Change in volume per atom, distance to the site's neighbours and substitution energy for a set of point defects in crystals that contain carbon

Calculated with PET-MAD-S 1.6 in UPET, the change in volume per atom, distance to the site's neighbours and substitution energy of 11 point defects in crystals that contain carbon are collected in the table below.

```
crystal    crystal structure                                                                defect  change in volume (%)  mean distance to neighbours (Å)  substitution energy (eV)
YC2                   I4/mmm                                             P-doped, cell of 24 atoms                  3.05                            1.699                      0.43
Si5Ge2C3                  Cm                                             P-doped, cell of 30 atoms                  0.09                            1.843                      0.14
TaNb2C3                P-3m1                                             V-doped, cell of 24 atoms                 -1.70                            2.170                      0.41
NbW2CN2                P-6m2  Ta-doped, −2.4% biaxial strain in the (0001) plane, cell of 24 atoms                  0.10                            2.196                     -1.64
ZrTa2WC4                Cmmm                                            Mo-doped, cell of 32 atoms                  0.01                            2.218                     -0.26
Si6GeC                    Pm                                            Sb-doped, cell of 32 atoms                  1.50                            2.227                      0.80
Ge7SnC4                   Cm                                            Sb-doped, cell of 36 atoms                  1.79                            2.284                      1.05
Si8Ge3C5                 P-4                                            As-doped, cell of 32 atoms                 -0.26                            2.320                     -0.49
Lu6ZnSnC2             P4/mmm                                             B-doped, cell of 30 atoms                  1.19                            2.395                      1.53
HfTaC2                  R-3m                                            Cl-doped, cell of 28 atoms                  3.55                            2.542                      1.41
Ge5C                   I-4m2                                            In-doped, cell of 30 atoms                  5.16                            2.627                     -2.62
```

Sorting by substitution energy does not bring the changes in volume per atom into any recognisable pattern. At the top of the substitution energy range sits B-doped Lu6ZnSnC2 with 1.53 eV. At the bottom is In-doped Ge5C with -2.62 eV. The defects are neutral, and their energies are for atoms exchanged with the pure elements.